Results for crystals that contain hafnium: density and volume per atom

For 11 crystals that contain hafnium, the density and volume per atom were calculated with PBE using VASP 6.6.1, and the results are collected in the table below. Slightly larger volumes than measured are usual for PBE, and the densities are correspondingly a little too low.

| crystal | density (g/cm³) | volume per atom (Å³) |
|---|---|---|
| KHf (Pmma) | 4.7 | 38.4 |
| Hf5S3 (P4/mmm) | 11.4 | 18.0 |
| SmHf2H (P4/mmm) | 10.8 | 19.6 |
| La3Hf (ReO3 type) | 4.8 | 51.6 |
| LuHf4O (F-43m) | 10.7 | 23.4 |
| Hf5C3 (Pm-3m) | 12.3 | 15.7 |
| HfHCl3 (cubic perovskite) | 4.0 | 23.8 |
| Sc3Hf2N (P6/mmm) | 4.2 | 33.7 |
| HfC (WC type) | 12.0 | 13.2 |
| Mg2Hf (antifluorite) | 4.5 | 27.9 |
| Hf2Si3 (P4/mmm) | 7.2 | 20.2 |

- There is a broad tendency for a higher density to go with a smaller volume per atom.
- For La3Hf and HfHCl3 the pattern is reversed: La3Hf has the higher density (4.8 g/cm³ vs 4.0 g/cm³) but the larger volume per atom (51.6 Å³ vs 23.8 Å³).
- Since the atoms of La3Hf are heavier on average (148.81 u against 57.17 u for HfHCl3), La3Hf ends up denser than HfHCl3, even with the larger volume per atom.